# Surface energy and mean nearest-neighbour distance computed for films with (001) faces

For 17 films with (001) faces, surface energy and mean nearest-neighbour distance were calculated with EAM using LAMMPS 22 Jul 2025. The results are given below.

| crystal | crystal structure | film | surface energy (J/m²) | mean nearest-neighbour distance (Å) |
|---|---|---|---|---|
| MgAl(001) | P2/m | 22.7 Å | 0.645 | 2.8844 |
| Ag(001) | fcc | 6.2 Å | 0.702 | 2.8639 |
| Au(001) | fcc | 22.4 Å | 0.915 | 2.8524 |
| Cu(001) | fcc | 5.5 Å | 1.287 | 2.5352 |
| Ni2Pd(001) | C2/c | 10.5 Å | 1.561 | 2.5390 |
| Pt(001) | fcc | 17.6 Å | 1.651 | 2.7300 |
| Fe2CoNi(001) | Cmcm | 8.1 Å | 1.664 | 2.4364 |
| Fe(001) | bcc | 8.4 Å | 1.785 | 2.4728 |
| TiCu(001) | P4/nmm | 5.9 Å | 1.802 | 2.5921 |
| Ni(001) | fcc | 14.1 Å | 1.871 | 2.4867 |
| Co3Ni2Pt(001) | I4_1/amd | 10.5 Å | 2.038 | 2.5141 |
| Ta(001) | bcc | 14.8 Å | 2.279 | 2.8425 |
| WMo2(001) | I4/mmm | 18.8 Å | 2.358 | 2.7359 |
| Nb(001) | bcc | 16.5 Å | 2.360 | 2.8036 |
| WMo(001) | Imma | 4.5 Å | 2.381 | 2.6806 |
| TaW2(001) | Fmmm | 20.4 Å | 2.523 | 2.7548 |
| W(001) | bcc | 14.1 Å | 2.721 | 2.7035 |

The values of mean nearest-neighbour distance and surface energy in the table are not related in a clear way. Surface energy ranges from 0.645 J/m² for MgAl(001) to 2.721 J/m² for W(001).